Listed below are the volume per atom and band gap of 6 crystals of space group I4/mmm that contain oxygen. The values were calculated with Quantum ESPRESSO 7.5 at the PBEsol level. The mean atomic mass is not a calculated result but follows directly from the chemical formula.

| crystal | volume per atom (Å³) | band gap (eV) | mean atomic mass (u) |
|---|---|---|---|
| La2Cu2PbO6 | 13.3 | 0.0 | 64.37 |
| Na2PbO2 | 16.0 | 0.0 | 57.04 |
| ZrTiNb2O8 | 10.1 | 0.0 | 37.74 |
| Pb4As2O | 25.3 | 0.0 | 142.09 |
| Y2CuO4 | 12.1 | 0.0 | 43.62 |
| Au2SeO2 | 14.1 | 0.0 | 100.98 |

Among the crystals listed, Pb4As2O exhibits the largest volume per atom, at 25.3 Å³, while ZrTiNb2O8 exhibits the smallest, at 10.1 Å³. A higher mean atomic mass is generally accompanied by a larger volume per atom, although the trend is not strict. An exception is provided by La2Cu2PbO6 and Na2PbO2: La2Cu2PbO6 has the higher mean atomic mass (64.37 u against 57.04 u), yet its volume per atom is smaller (13.3 Å³ against 16.0 Å³). For the 3 crystals that contain lead, the volume per atom averages 18.2 Å³, against 12.1 Å³ for all other entries.